Each row gives one of 17 crystals of space group C2/m that contain molybdenum. The columns hold the density of states near the Fermi level and volume per atom, as calculated with PBE in CP2K. Volumes from PBE tend to be slightly too large. The densities are then slightly too low.

| crystal | DOS within 0.2 eV of the Fermi level (states/eV per atom) | volume per atom (Å³) |
|---|---|---|
| W4Mo | 0.479 | 16.0 |
| WMoSi4 | 0.089 | 13.6 |
| ZrHf2MoC4 | 0.353 | 11.9 |
| Zr2V2WMo | 1.141 | 17.7 |
| Hf2V2WMo | 1.156 | 17.3 |
| Nb3Mo4 | 0.541 | 16.8 |
| FeMoB8 | 0.100 | 8.0 |
| Ta2VMoC4 | 0.372 | 10.4 |
| Ta2Mo2CN3 | 0.228 | 10.4 |
| Nb2Mo4N3 | 0.637 | 12.9 |
| CoMo2S4 | 0.523 | 15.4 |
| Ti2V2WMo | 1.246 | 16.0 |
| MoP2 | 0.241 | 14.8 |
| NbMo2Se4 | 0.618 | 19.4 |
| W7Mo | 0.484 | 16.0 |
| Nb2V2WMo | 0.503 | 16.4 |
| Hf2WMoN4 | 0.253 | 10.9 |

- Where the volume per atom is larger, the density of states near the Fermi level is mostly higher too.
- W4Mo and Nb2Mo4N3 do not fit the tendency. The volume per atom is 16.0 Å³ for W4Mo and 12.9 Å³ for Nb2Mo4N3. The density of states near the Fermi level is 0.479 states/eV per atom for W4Mo and 0.637 states/eV per atom for Nb2Mo4N3, so the density of states near the Fermi level of W4Mo is lower.
- Ti2V2WMo has the highest density of states near the Fermi level in the table, at 1.246 states/eV per atom. WMoSi4 has the lowest, at 0.089 states/eV per atom.